## Crystals that contain nickel: calculated Debye temperature and shear modulus

The table below lists the Debye temperature and shear modulus of 13 crystals that contain nickel, all calculated with EAM in LAMMPS 22 Jul 2025.

```
crystal            elastic Debye temperature (K)  shear modulus (GPa)
Ni2PdPt (Pmm2)                               239                 37.3
NiAg3 (P4/mmm)                               253                 36.1
CoNiPt2 (Pmm2)                               265                 55.8
NiCu2Pt (R3m)                                279                 47.7
FeCoNiPt (P2/m)                              287                 49.3
Fe3Ni2Pt (Cmmm)                              295                 45.3
Co3Ni2Pd3 (Pmm2)                             332                 53.7
Co3NiPd4 (R-3m)                              340                 59.9
Fe2Ni8PdPt (P2/m)                            366                 64.8
NiCu4 (C2/m)                                 367                 55.1
Co3NiCu (R3m)                                408                 66.3
Fe3CoNi8 (Pmmm)                              418                 67.8
Fe2Ni5 (C2/m)                                560                124.9
```

The shear modulus ranges from 36.1 GPa for NiAg3 up to 124.9 GPa for Fe2Ni5. If we order the crystals by Debye temperature, the shear modulus mostly increases along the list, so a higher Debye temperature tends to come with a higher shear modulus. A case that runs against it is Fe3Ni2Pt, whose Debye temperature of 295 K exceeds the 265 K of CoNiPt2, while its shear modulus of 45.3 GPa is lower than the value for CoNiPt2, 55.8 GPa. A second exception appears when NiCu4 is compared with Co3NiPd4. NiCu4 has the higher Debye temperature (367 K against 340 K), yet its shear modulus of 55.1 GPa is lower than the 59.9 GPa found for Co3NiPd4.